For 8 sulfur vacancies, the outward shift of the neighbours, maximum shift of a host atom and maximum gap near the Fermi level were calculated with r2SCAN, using VASP. The results are given in the table below.

| crystal | crystal structure | defect | mean outward shift of neighbours (Å) | max. shift of a host atom (Å) | max. gap near the Fermi level (eV) |
|---|---|---|---|---|---|
| FeS2 | Pnnm | S vacancy, cell of 23 atoms | -0.01 | 0.2 | 0.33 |
| BiSb3Te3S3 | – | S vacancy (next to 2 Bi and 1 Sb), sheet, cell of 19 atoms | -0.09 | 0.3 | 0.74 |
| WTeS | – | S vacancy, sheet, cell of 35 atoms | -0.03 | 0.1 | 0.91 |
| TiP2S6 | Fdd2 | S vacancy (site 2 of 3), cell of 35 atoms | -0.29 | 0.3 | 1.32 |
| CdS | P6_3mc | S vacancy (site 1 of 2), cell of 31 atoms | -0.32 | 0.7 | 1.52 |
| Mg2SeS | R3m | S vacancy (site 1 of 2), cell of 31 atoms | -0.14 | 0.3 | 1.81 |
| NaS | P6_3/mmc | S vacancy, cell of 31 atoms | -0.31 | 0.3 | 1.82 |
| ZnS | P6_3mc | S vacancy (site 2 of 3), cell of 35 atoms | -0.26 | 0.5 | 2.45 |

Crystals with a larger outward shift of the neighbours tend to have a smaller maximum gap near the Fermi level. One exception concerns the S vacancy in ZnS and the S vacancy in CdS. The outward shift of the neighbours is larger for the S vacancy in ZnS (-0.26 Å) than for the S vacancy in CdS (-0.32 Å), while the maximum gap near the Fermi level of the S vacancy in ZnS, at 2.45 eV, is larger than that of the S vacancy in CdS, at 1.52 eV. A further exception is the S vacancy in Mg2SeS. Its outward shift of the neighbours of -0.14 Å is larger than the -0.29 Å of the S vacancy in TiP2S6, yet its maximum gap near the Fermi level, 1.81 eV, is larger than that of the S vacancy in TiP2S6 (1.32 eV). Among these crystals, the maximum gap near the Fermi level of the S vacancy in ZnS is the largest, at 2.45 eV. That of the S vacancy in FeS2 is the smallest, at 0.33 eV.